# Calculated band gap and electron affinity for films that contain magnesium

The band gap and electron affinity of 15 films that contain magnesium are tabulated below. I obtained them from calculations with PW91, carried out in GPAW. Structural relaxation was done separately, with PBE, before the calculations reported here.

| crystal | crystal structure | film | band gap (eV) | electron affinity (eV) |
|---|---|---|---|---|
| MgO(001) | rock salt | 17.0 Å | 3.634 | 1.648 |
| MgHf2O5(001) | Cmcm | 10.5 Å | 3.561 | 1.984 |
| MgBe3O4(010) | Cm | 4.3 Å | 3.538 | 2.191 |
| MgSiN2(010) | Pna2_1 | 16.2 Å | 3.019 | 2.497 |
| Mg2TeS(010) | Cm | 4.3 Å | 3.155 | 3.003 |
| Mg2SeS(11-20) | P3m1 | 10.4 Å | 3.019 | 3.318 |
| MgTe(10-10) | wurtzite | 16.0 Å | 2.392 | 3.475 |
| MgZnTe2(11-20) | P3m1 | 11.2 Å | 2.015 | 3.574 |
| MgZnSe2(11-20) | P3m1 | 6.2 Å | 2.453 | 3.599 |
| MgZn3Se2S2(11-20) | P3m1 | 8.0 Å | 2.323 | 3.742 |
| MgZnCd2Te4(010) | Cm | 9.2 Å | 1.711 | 3.759 |
| MgCdS2(11-20) | P3m1 | 8.2 Å | 2.433 | 3.964 |
| MgZnO2(010) | Pmc2_1 | 17.0 Å | 2.056 | 4.341 |
| MgCu2O3(100) | Pmmn | 8.1 Å | 0.163 | 4.432 |
| MgHgS2(11-20) | R3m | 8.3 Å | 1.722 | 4.458 |

Of all entries, MgHgS2(11-20) shows the largest electron affinity (4.458 eV), while MgO(001) shows the smallest electron affinity (1.648 eV). Electron affinity and band gap broadly move in opposite directions. Most crystals with a larger electron affinity have a smaller band gap.

Not every crystal fits. Compared with MgZnTe2(11-20), MgCdS2(11-20) has a larger electron affinity (3.964 eV versus 3.574 eV) but a larger band gap (2.433 eV versus 2.015 eV). MgZnSe2(11-20) and MgTe(10-10) are a second exception: MgZnSe2(11-20) has the larger electron affinity (3.599 eV against 3.475 eV), yet its band gap of 2.453 eV is larger than the 2.392 eV of MgTe(10-10). With values of 4.432 eV and 4.458 eV, MgCu2O3(100) and MgHgS2(11-20) are almost equal in electron affinity, yet their band gap differs clearly: 0.163 eV against 1.722 eV.